Here are 6 crystals that contain phosphorus together with their minimum direct gap and volume per atom. These values are calculated, not measured: the method is PBEsol, and the program is VASP.

```
crystal      structure  minimum direct gap (eV)  volume per atom (Å³)
Ga7SbAs2P4          Cm                     0.71                  21.9
AlGa3SbAs2P         Pm                     0.43                  23.4
GaP           P4_2/mnm                     1.28                  21.2
Ga6PN5            P31m                     1.32                  12.6
AgPO3              R-3                     1.17                  10.5
MgGeP2           P-4m2                     0.23                  21.8
```

Of all the crystals listed, AlGa3SbAs2P has the largest volume per atom, 23.4 Å³, while AgPO3 has the smallest, 10.5 Å³. As a rule, a larger minimum direct gap tends to come with a smaller volume per atom in this table, though not in every case. Compare Ga7SbAs2P4 and MgGeP2. Ga7SbAs2P4 has the larger minimum direct gap, 0.71 eV against 0.23 eV. But its volume per atom, 21.9 Å³, is larger than the 21.8 Å³ of MgGeP2.